# Computed minimum optical phonon frequency, longitudinal speed of sound, shear modulus and maximum zone-centre phonon frequency without LO shift of crystals that contain fluorine

The following 9 crystals that contain fluorine were calculated with PET-OMat-S in UPET, and the table reports their minimum optical phonon frequency, longitudinal speed of sound, shear modulus and maximum zone-centre phonon frequency without LO shift.

\begin{tabular}{lrrrrr}
\hline
crystal & structure & min. optical phonon at Γ (cm⁻¹) & longitudinal speed of sound (km/s) & shear modulus (GPa) & max. phonon at Γ, no LO shift (cm⁻¹) \\
\hline
NiF2 & rutile & 88 & 6.046 & 45.59 & 506.7 \\
SmCoPF & P4/nmm & 87 & 5.559 & 76.02 & 374.1 \\
Mg2ScSe3F & P-6m2 & 81 & 5.263 & 36.49 & 337.3 \\
RbKCo2F6 & Fm-3m & 74 & 5.217 & 33.22 & 480.5 \\
RbCaF3 & cubic perovskite & 66 & 5.005 & 26.05 & 376.0 \\
Cs4Ni3HgF12 & R-3m & 48 & 3.501 & 16.23 & 444.1 \\
Cs2ZrNi3F12 & R-3m & 34 & 4.333 & 25.18 & 579.2 \\
CoSnF6 & Fm-3m & -56 & 5.717 & 32.29 & 605.8 \\
K2InCoF6 & Fm-3m & -67 & 4.808 & 22.24 & 412.9 \\
\hline
\end{tabular}

Taken as a whole, the entries with a higher longitudinal speed of sound also show a higher shear modulus in most cases. A case that does not fit is the comparison of CoSnF6 (longitudinal speed of sound 5.717 km/s, shear modulus 32.29 GPa) with Mg2ScSe3F (longitudinal speed of sound 5.263 km/s, shear modulus 36.49 GPa), where the higher longitudinal speed of sound is accompanied by a lower shear modulus. Among the crystals listed, SmCoPF has the highest shear modulus, at 76.02 GPa, while Cs4Ni3HgF12 has the lowest, at 16.23 GPa. In the table of phonon frequencies, negative values denote imaginary frequencies. Where these appear, the structure is not stable in the form given. Whether all of these crystals can actually be made is not shown by such calculations, and some are known only on paper.